### Crystals that contain chlorine: computed band gaps

We calculated the band gaps of 16 crystals that contain chlorine. The method was revTPSS, and the program was VASP 6.6.1. The results are in the table. The crystal structures had been relaxed with r2SCAN before these calculations. No calculation was needed for the mean atomic mass. The formula fixed it.

```
crystal           structure  band gap (eV)  mean atomic mass (u)
Cs2SnPCl              P-6m2          0.000                 90.19
Pb4CCl4              I4/mmm          0.000                109.18
Cs2TiPCl              P-6m2          0.000                 76.02
Cs2ZrPCl              P-6m2          0.000                 84.69
Cs2HfPCl              P-6m2          0.000                102.15
Na2Ti3Cl8               R3m          0.477                 36.40
Cd4CCl4              I4/mmm          0.533                 67.05
Ca4CCl4              I4/mmm          0.797                 34.90
CsSnCl3    cubic perovskite          0.891                 71.59
CoPtCl6                 R-3          1.016                 58.34
InCl                   Cmcm          1.161                 75.13
ZnSiCl6                  P3          2.053                 38.27
LiAgCl2                R-3m          2.564                 46.43
CsMgCl3                R-3m          5.370                 52.71
CsClO4                F-43m          6.102                 38.73
LiCl              rock salt          6.683                 21.20
```

Band gap and mean atomic mass tended to move in opposite directions. A larger band gap usually came with a lower mean atomic mass. The tendency failed for InCl and Na2Ti3Cl8. InCl had a larger band gap (1.161 eV against 0.477 eV). But its mean atomic mass of 75.13 u was higher than the 36.40 u of Na2Ti3Cl8. Among the crystals that contain phosphorus, 4 in all, the band gap averaged 0.000 eV. The remaining crystals averaged 2.304 eV.